The following data cover 7 films with (001) faces. For each, the table gives the work function and surface energy, calculated with PBE+D3 in CP2K 2026.2.

| crystal | crystal structure | film | work function (eV) | surface energy (J/m²) |
|---|---|---|---|---|
| Sr2CuO3(001) | Immm | 6.4 Å | 2.0 | 0.8 |
| LaSi(001) | Pnma | 5.9 Å | 2.9 | 1.2 |
| LiAg2(001) | P2/m | 6.7 Å | 4.0 | 1.3 |
| Ge5Pb(001) | C2/m | 9.8 Å | 4.2 | 0.9 |
| CuAuSn2(001) | Pnnm | 8.6 Å | 4.5 | 1.0 |
| LaB12(001) | Fm-3m | 7.6 Å | 4.7 | 3.7 |
| GeO2(001) | I4_1/amd | 9.1 Å | 6.9 | 2.0 |

As a rule, crystals with a larger work function also have a higher surface energy, though the tendency is not strict. Compare Ge5Pb(001) with LaSi(001): the work function of Ge5Pb(001) is larger (4.2 eV against 2.9 eV), while its surface energy is lower (0.9 J/m² against 1.2 J/m²). This runs against the tendency. The surface energy ranges from 0.8 J/m² for Sr2CuO3(001) to 3.7 J/m² for LaB12(001).